## Volume per atom, elastic constant C44 and Young's modulus across a set of crystals that contain tellurium

For 7 crystals that contain tellurium, the table gives the volume per atom, elastic constant C44 and Young's modulus obtained from Stillinger-Weber calculations in LAMMPS.

| crystal | volume per atom (Å³) | C44 (GPa) | Young's modulus (GPa) |
|---|---|---|---|
| Zn2Hg3Te4Se (R3m) | 30.15 | 15.67 | 45.77 |
| Cd2HgTe3 (I-4m2) | 33.89 | 21.31 | 47.28 |
| Zn2Hg2Te2SeS (P3m1) | 27.39 | 20.89 | 58.13 |
| Hg2TeSe (P3m1) | 30.84 | 14.61 | 43.20 |
| Zn6Te4SeS (P-4m2) | 25.98 | 31.73 | 74.76 |
| ZnHg3Te4 (P-4m2) | 32.27 | 17.55 | 41.56 |
| Zn2Cd2Te2SeS (P3m1) | 27.31 | 26.64 | 72.96 |

The elastic constant C44 ranges from 14.61 GPa for Hg2TeSe to 31.73 GPa for Zn6Te4SeS. Taken over the whole table, a higher elastic constant C44 is mostly found together with a higher Young's modulus. With a Young's modulus of 45.77 GPa, Zn2Hg3Te4Se exceeds ZnHg3Te4 (41.56 GPa) in this respect, yet the elastic constant C44 of Zn2Hg3Te4Se, 15.67 GPa, is lower than that of ZnHg3Te4, 17.55 GPa. Averaged over the 3 crystals that contain sulfur, the elastic constant C44 comes to 26.42 GPa. For the others the mean is 17.29 GPa.